Below are calculated values of the formation energy, volume per atom and band gap for 6 crystals of space group P6/mmm that contain oxygen, obtained with r2SCAN in the unnamed code. The mean atomic mass needs no calculation, as it follows from the formula alone.

```
crystal  formation energy (eV/atom)  volume per atom (Å³)  band gap (eV)  mean atomic mass (u)
ReMoO6                       -1.848                14.643           0.00                  47.3
MoO3                         -1.959                14.875           0.22                  36.0
WO3                          -2.266                14.930           0.97                  58.0
KAs4IO6                      -1.397                18.785           3.04                  46.8
KAl4IO6                      -2.475                20.526           2.29                  30.8
KBi4IO6                      -1.217                25.817           2.49                  91.5
```

The band gap and the volume per atom broadly rise together: a larger band gap usually comes with a larger volume per atom. KAs4IO6 and KAl4IO6 go against this tendency: with a band gap of 3.04 eV, KAs4IO6 exceeds KAl4IO6 (2.29 eV) in this respect, yet its volume per atom, 18.785 Å³, is smaller than that of KAl4IO6, 20.526 Å³. The largest volume per atom in the table belongs to KBi4IO6, at 25.817 Å³, while ReMoO6 has the smallest, at 14.643 Å³.